## The Fermi velocities of crystals that contain silicon

I ran PBE calculations in FLEUR MaX-R8.1 for 11 crystals that contain silicon, and the table gives the Fermi velocities that came out of them. Before these calculations, I relaxed the crystal structures with LDA. The mean atomic mass is given by the formula and does not depend on the calculations.

```
crystal	mean Fermi velocity (×10⁵ m/s)	mean atomic mass (u)
MnSiSb2 (P3m1)	4.154	82
ZrTaSiN (R3m)	4.242	79
CdSiBi2 (P3m1)	4.256	140
SiGeSn2 (R3m)	4.659	85
Si2GeC (P3m1)	5.135	35
ZrSi (Cmmm)	5.224	60
MnCo2Si (Heusler)	5.291	50
RuSi2 (fluorite)	5.708	52
NiSiAs (half-Heusler)	5.821	54
NiSi2 (fluorite)	6.463	38
GaSi (CsCl type)	14.641	49
```

Of all the crystals here, GaSi has the highest Fermi velocity (14.641 ×10⁵ m/s), while MnSiSb2 has the lowest (4.154 ×10⁵ m/s). As a tendency, the mean atomic mass falls as the Fermi velocity rises in this table. The tendency does not hold for NiSiAs and Si2GeC. The Fermi velocity of NiSiAs is 5.821 ×10⁵ m/s and that of Si2GeC is 5.135 ×10⁵ m/s, but the mean atomic mass of NiSiAs, 54 u, is higher than the 35 u of Si2GeC. Comparing CdSiBi2 with MnSiSb2 gives another exception. With 4.256 ×10⁵ m/s against 4.154 ×10⁵ m/s, the Fermi velocity of CdSiBi2 is higher, whereas its mean atomic mass is higher: 140 u against 82 u. The Fermi velocity of ZrTaSiN (4.242 ×10⁵ m/s) is close to that of CdSiBi2 (4.256 ×10⁵ m/s). Their mean atomic masses, however, differ clearly, at 79 u and 140 u.